# Films that contain lanthanum and their calculated density of states near the Fermi level, mean nearest-neighbour distance, surface energy and work function

Listed here are 14 films that contain lanthanum together with their density of states near the Fermi level, mean nearest-neighbour distance, surface energy and work function, which were computed with PBEsol using the unnamed plane-wave code.

```
crystal         crystal structure    film  DOS within 0.2 eV of the Fermi level (states/eV per atom)  mean nearest-neighbour distance (Å)  surface energy (J/m²)  work function (eV)
La2SbTe3(100)              P4/nmm  11.1 Å                                                      0.455                                3.143                  0.821               4.518
LaAgSb2(100)               P4/nmm   6.6 Å                                                      0.572                                2.941                  1.048               4.135
LaCo2Ge2(100)              I4/mmm   8.0 Å                                                      0.706                                2.419                  1.545               4.114
LaTiAl4(11-20)             P6/mmm   8.9 Å                                                      0.656                                2.731                  1.234               4.023
LaIrP(110)                 I4_1md   8.7 Å                                                      0.526                                2.527                  1.230               3.519
LaSi2(100)               I4_1/amd  10.7 Å                                                      0.530                                2.580                  1.179               3.511
LaTiGe2(001)                 Cmcm   6.2 Å                                                      1.256                                2.707                  1.452               3.506
LaAg2(110)                   Imma  10.0 Å                                                      0.868                                2.875                  1.102               3.348
La4InTe3(100)              I4/mmm  12.8 Å                                                      0.462                                3.144                  0.550               3.216
LaInCu2(110)              Heusler   9.6 Å                                                      0.707                                2.772                  1.092               3.060
LaCoSi(100)                P4/nmm   6.0 Å                                                      0.884                                2.454                  1.355               2.946
La3Sc(100)                   Imm2   5.4 Å                                                      1.885                                3.305                  0.954               2.873
SrLa(11-20)               WC type   3.9 Å                                                      2.361                                3.728                  0.674               2.649
LaSe(110)               rock salt  12.8 Å                                                      0.612                                2.959                  0.998               2.445
```

- Of all the crystals in the table, LaCo2Ge2(100) shows the highest surface energy (1.545 J/m²) and La4InTe3(100) the lowest (0.550 J/m²).
- In general, a larger mean nearest-neighbour distance goes along with a lower surface energy in this set.
- LaTiAl4(11-20) and LaSi2(100) go against this: LaTiAl4(11-20) has the larger mean nearest-neighbour distance of the two (2.731 Å against 2.580 Å), yet its surface energy is higher (1.234 J/m² against 1.179 J/m²).